# Calculated values of electron affinity, ionisation energy and band gap for films with (100) faces

The table reports electron affinity, ionisation energy and band gap for 7 films with (100) faces. These values were not measured but calculated, with PBE0@PBE in GPAW. The geometries used here had been obtained beforehand by relaxation with PBE.

```
crystal	crystal structure	film	electron affinity (eV)	ionisation energy (eV)	band gap (eV)
ZrO2(100)	Pca2_1	10.6 Å	2.31	8.70	6.4
SiGeN2O(100)	P2_1	14.5 Å	3.02	8.14	5.1
Na4ZrCO6(100)	C2	14.0 Å	0.99	6.09	5.1
NaAuO2(100)	C2/m	6.0 Å	3.76	7.37	3.6
Ge4Se5S3(100)	C2	5.1 Å	3.80	6.79	3.0
Tl2CdSnTe4(100)	I-42m	13.0 Å	4.08	6.05	2.0
Al3Ga2As5(100)	Imm2	6.1 Å	4.43	5.98	1.5
```

- The highest ionisation energy in the table is found for ZrO2(100) (8.70 eV), and the lowest ionisation energy for Al3Ga2As5(100) (5.98 eV).
- Crystals with a larger band gap tend to have a higher ionisation energy as well.
- The tendency does not hold for Na4ZrCO6(100) and NaAuO2(100). With a band gap of 5.1 eV, Na4ZrCO6(100) exceeds NaAuO2(100) (3.6 eV), but its ionisation energy, 6.09 eV, is lower than that of NaAuO2(100), 7.37 eV.
- When the table is divided into the 4 crystals that contain oxygen and the others, mean ionisation energies of 7.58 eV and 6.27 eV are found, respectively.